**Table of calculated Fermi velocity and density of states near the Fermi level: elemental crystals**

The table reports Fermi velocity and density of states near the Fermi level for 8 elemental crystals. These values were not measured but calculated, with LAK in VASP. The crystal structures had previously been relaxed with PBEsol.

| crystal | structure | mean Fermi velocity (×10⁵ m/s) | DOS within 0.2 eV of the Fermi level (states/eV per atom) |
|---|---|---|---|
| Bi | fcc | 13.01 | 0.7 |
| Ir | fcc | 8.34 | 0.8 |
| Bi | hcp | 13.12 | 0.6 |
| Bi | C2/m | 12.22 | 0.5 |
| Sn | Cmmm | 14.16 | 0.5 |
| Ru | bcc | 4.12 | 1.7 |
| Lu | hcp | 3.28 | 1.5 |
| Fe | bcc | 5.18 | 0.6 |

When the table is divided into the 3 crystals that contain bismuth and the others, mean densities of states near the Fermi level of 0.6 states/eV per atom and 1.0 states/eV per atom are found, respectively. In most cases, the density of states near the Fermi level is lower where the Fermi velocity is higher. An exception to this tendency is provided by Bi (hcp) and Bi (C2/m): Bi (hcp) has the higher Fermi velocity of the two (13.12 ×10⁵ m/s against 12.22 ×10⁵ m/s), yet its density of states near the Fermi level (0.6 states/eV per atom) is higher than that of Bi (C2/m) (0.5 states/eV per atom).